The table below lists the volume per atom, bulk modulus and Poisson's ratio of 11 crystals of space group P4/mmm. All values were calculated with PET-MAD-S 1.6 in UPET 0.3.1.

| crystal | volume per atom (Å³) | bulk modulus (GPa) | Poisson's ratio |
|---|---|---|---|
| HfWO4 | 10.30 | 274 | 0.275 |
| HfTiN2 | 10.71 | 236 | 0.252 |
| ZrSiN2 | 11.26 | 199 | 0.287 |
| AuPt | 16.48 | 172 | 0.401 |
| TiNbAl5W | 15.95 | 128 | 0.323 |
| ZrAg | 19.83 | 105 | 0.391 |
| Lu2SeS | 20.76 | 95 | 0.302 |
| TiAl2Ag | 16.14 | 90 | 0.301 |
| BaAl4Si3 | 21.40 | 50 | 0.319 |
| NaCuICl | 23.95 | 35 | 0.314 |
| Na2BrF | 20.54 | 29 | 0.262 |

In the bulk modulus column, the top value is found for HfWO4 and the bottom value for Na2BrF, 274 GPa and 29 GPa respectively. In most pairs of crystals, the one with the higher bulk modulus has the smaller volume per atom. The bulk modulus of ZrAg is higher than that of TiAl2Ag, 105 GPa compared with 90 GPa, and still its volume per atom is larger: 19.83 Å³ for ZrAg, 16.14 Å³ for TiAl2Ag.